### Debye temperature, longitudinal speed of sound and formation energy computed for crystals that contain phosphorus

The Debye temperature, longitudinal speed of sound and formation energy given below for 11 crystals that contain phosphorus come from calculations with r2SCAN in the unnamed plane-wave code.

```
crystal             elastic Debye temperature (K)  longitudinal speed of sound (km/s)  formation energy (eV/atom)
Ga4SbAs2P (P-42m)                             342                                5.03                      -0.376
ZnSnPF (P4/mmm)                               259                                4.01                      -0.698
In6SbAsP4 (C222)                              270                                4.50                      -0.330
Ga4Cu2P2Se3S (C2)                             343                                5.15                      -0.572
MoP2 (Pa-3)                                   178                                5.23                       0.093
ThP (CsCl type)                               240                                4.09                      -1.311
Nb2AsP (P-6m2)                                509                                6.76                      -0.946
AlGa2AsP2 (P3m1)                              434                                6.22                      -0.569
Ga2CuPSeS (C222_1)                            359                                5.35                      -0.597
TaWMoP3 (P3m1)                                494                                6.34                      -0.699
Th4AsP3 (Im-3m)                               233                                4.01                      -1.290
```

Across the table, the formation energy ranges from -1.311 eV/atom for ThP to 0.093 eV/atom for MoP2. Within this table, the longitudinal speed of sound and the formation energy show no clear relation to each other. Ga4Cu2P2Se3S and MoP2 differ little in longitudinal speed of sound, at 5.15 km/s and 5.23 km/s, but clearly in formation energy, at -0.572 eV/atom and 0.093 eV/atom.